**Calculated lattice parameter b, lattice parameter a and density for crystals of space group I2_12_12_1**

This table collects calculated lattice parameter b, lattice parameter a and density for 11 crystals of space group I2_12_12_1. The calculations used PET-MAD-S 1.6+D3(BJ) and were carried out in UPET 0.3.1. The mean atomic mass is computed from the formula and is not an output of the calculations.

| crystal | b (Å) | mean atomic mass (u) | a (Å) | density (g/cm³) |
|---|---|---|---|---|
| Al4AsP3 | 5.498 | 34.47 | 5.498 | 2.8 |
| ZnSiAsP | 5.479 | 49.84 | 5.436 | 4.2 |
| AlGaAsP | 5.542 | 50.65 | 5.536 | 4.0 |
| TiSeS | 5.550 | 52.97 | 5.572 | 3.3 |
| ZnSnAsP | 5.731 | 72.50 | 5.718 | 5.1 |
| In4AsP3 | 5.920 | 78.39 | 5.921 | 5.0 |
| Ga3CuAsPTe2 | 5.719 | 79.23 | 5.718 | 5.5 |
| InAgSeS | 6.141 | 83.43 | 5.812 | 5.4 |
| AlAgTeSe | 6.270 | 85.36 | 6.041 | 5.2 |
| InAgTeS | 6.303 | 95.59 | 5.954 | 5.6 |
| InAgTeSe | 6.382 | 107.32 | 6.172 | 5.9 |

At 6.172 Å, the lattice parameter a of InAgTeSe is the largest in the set. The lattice parameter a of ZnSiAsP, 5.436 Å, is the smallest. Crystals with a larger lattice parameter a tend to have a larger lattice parameter b as well, though not without exception.

One exception is In4AsP3 compared with InAgSeS. Its lattice parameter a of 5.921 Å exceeds the 5.812 Å of InAgSeS, while its lattice parameter b of 5.920 Å is smaller than the 6.141 Å of InAgSeS. Splitting the table, the 4 crystals that contain silver give a mean lattice parameter a of 5.995 Å and the others a mean of 5.628 Å.